The band gaps shown below were not measured but calculated, with BLYP in SIESTA 5.4.2, for 9 crystals that contain oxygen. The structures used here were not relaxed with the same method but had been relaxed beforehand with PBEsol. The mean atomic mass in the table is not a result of the calculations. It follows directly from the chemical formula.

| crystal | structure | band gap (eV) | mean atomic mass (u) |
|---|---|---|---|
| TaFePb2O6 | P4/mmm | 0.000 | 74.72 |
| LaScTiBiO6 | R3 | 0.000 | 53.67 |
| GeSnO4 | Cmmm | 0.713 | 42.56 |
| YCrO3 | Pnma | 1.168 | 37.78 |
| NiO | R-3m | 0.953 | 37.35 |
| TiVMo2O8 | P-1 | 0.000 | 34.89 |
| Sc2O3 | P-3m1 | 3.485 | 27.58 |
| MgCr2O4 | spinel | 0.957 | 27.47 |
| TiO2 | I4_1/amd | 2.112 | 26.62 |

- In most cases, the crystal with the higher mean atomic mass of a pair is also the one whose band gap is smaller, so one property tends to fall as the other rises.
- Not every pair follows the trend, however. GeSnO4 has a higher mean atomic mass than TiVMo2O8, with 42.56 u compared with 34.89 u, but its band gap of 0.713 eV is larger than the 0.000 eV of TiVMo2O8.
- The mean atomic mass of Sc2O3 (27.58 u) is almost equal to that of MgCr2O4 (27.47 u), and yet their values of band gap are clearly apart: 3.485 eV for Sc2O3 and 0.957 eV for MgCr2O4.

As a rule, band gaps from BLYP come out smaller than measured values. We should add that calculations alone do not show whether all of these crystals can be made. Several of them are so far purely theoretical.